**Point defects in crystals that contain potassium compared by gap between filled and empty levels and maximum atomic spin moment**

Calculations with r2SCAN+D3(BJ) in the unnamed code gave the gap between filled and empty levels and maximum atomic spin moment of the 8 point defects in crystals that contain potassium in this table. A separate method, r2SCAN, was used to relax the structures first.

| crystal | crystal structure | defect | gap between filled and empty levels (eV) | max. spin moment of an atom (μB) |
|---|---|---|---|---|
| KZnF3 | cubic perovskite | Zn vacancy, cell of 34 atoms | 0.000 | 0.1 |
| KNbO3 | P4mm | K vacancy, cell of 29 atoms | 0.000 | 0.1 |
| K6Si2O7 | P2_1/c | H interstitial, cell of 31 atoms | 0.485 | 0.1 |
| K2GeAs2 | Ibam | As vacancy, cell of 29 atoms | 0.512 | 0.1 |
| K2MgZnF6 | Fm-3m | 25% Tl | 0.538 | 0.2 |
| KClO3 | R3m | Cl vacancy, cell of 44 atoms | 1.818 | 0.3 |
| K2WO4 | C2/m | W vacancy, cell of 27 atoms | 2.392 | 1.4 |
| KBe2BO3F2 | R32 | N-doped, cell of 36 atoms | 2.426 | 0.4 |

The 5 crystals that contain oxygen have a mean gap between filled and empty levels of 1.424 eV, the others one of 0.350 eV. Where the maximum atomic spin moment is larger, the gap between filled and empty levels tends to be larger as well. Compare the W vacancy in K2WO4 and N-doped KBe2BO3F2: the W vacancy in K2WO4 has the larger maximum atomic spin moment (1.4 μB, 0.4 μB), but the smaller gap between filled and empty levels (2.392 eV, 2.426 eV).